For 8 crystals that contain arsenic, we calculated the formation energy, effective hole mass and minimum direct gap. The calculations used PBE+D3(BJ) and were carried out in VASP 6.6.1.

| crystal | structure | formation energy (eV/atom) | hole mass (mₑ) | minimum direct gap (eV) |
|---|---|---|---|---|
| As2S3 | C2/m | -0.201 | 0.408 | 1.0 |
| LiAsO2 | P3m1 | -1.435 | 0.445 | 2.3 |
| Al4Sb3As | P-43m | -0.139 | 0.183 | 0.9 |
| LiAsBr4 | C2/m | -1.014 | 0.950 | 2.2 |
| CaAsTe3 | R-3 | -0.510 | 0.392 | 0.9 |
| Al2SbAs | P-4m2 | -0.213 | 0.193 | 0.7 |
| Si3Ge3As2P4 | Cm | -0.051 | 0.316 | 0.5 |
| Sb2AsI2Cl | Pmc2_1 | -0.410 | 0.769 | 0.6 |

Crystals with a larger effective hole mass tend to have a lower formation energy. Compare As2S3 with CaAsTe3. The effective hole mass is 0.408 mₑ for As2S3 and 0.392 mₑ for CaAsTe3. The formation energy is -0.201 eV/atom for As2S3 and -0.510 eV/atom for CaAsTe3. So As2S3 has the larger effective hole mass but the higher formation energy. The effective hole mass is largest for LiAsBr4 (0.950 mₑ) and smallest for Al4Sb3As (0.183 mₑ).